**Calculated Poisson's ratio, volume per atom and transverse speed of sound of crystals of space group Pm-3m**

We ran PET-OMAD-S calculations in UPET on 11 crystals of space group Pm-3m and collected their Poisson's ratio, volume per atom and transverse speed of sound in the table below.

| crystal | Poisson's ratio | volume per atom (Å³) | transverse speed of sound (km/s) |
|---|---|---|---|
| Cd8CuPt3 | 0.436 | 20.8 | 1.065 |
| Sr3PbTe4 | 0.259 | 35.4 | 1.862 |
| SrSn3Te4 | 0.281 | 32.5 | 1.871 |
| Sn4SbAs3 | 0.312 | 24.6 | 2.001 |
| Ba3MgS4 | 0.266 | 29.3 | 2.589 |
| Ca4Se3S | 0.230 | 24.5 | 3.075 |
| ZrHf3N4 | 0.255 | 11.5 | 3.534 |
| ZrTa3C4 | 0.265 | 11.3 | 3.544 |
| AlIn3N4 | 0.250 | 11.7 | 3.870 |
| Sc3GaC | 0.177 | 17.4 | 4.408 |
| ZrTi3N4 | 0.254 | 10.0 | 4.952 |

If you sort by volume per atom, you will see the transverse speed of sound fall as the volume per atom rises for most of the crystals, though not for every one. An exception to watch for is Ba3MgS4. Its volume per atom of 29.3 Å³ is above the 20.8 Å³ of Cd8CuPt3, and still its transverse speed of sound (2.589 km/s) is higher than that of Cd8CuPt3 (1.065 km/s). Another case is Sc3GaC against ZrHf3N4. With 17.4 Å³, Sc3GaC has a larger volume per atom than ZrHf3N4 with 11.5 Å³, and still the transverse speed of sound of Sc3GaC, 4.408 km/s, is higher than that of ZrHf3N4, 3.534 km/s. No crystal in the table has a volume per atom above that of Sr3PbTe4 (35.4 Å³) or below that of ZrTi3N4 (10.0 Å³).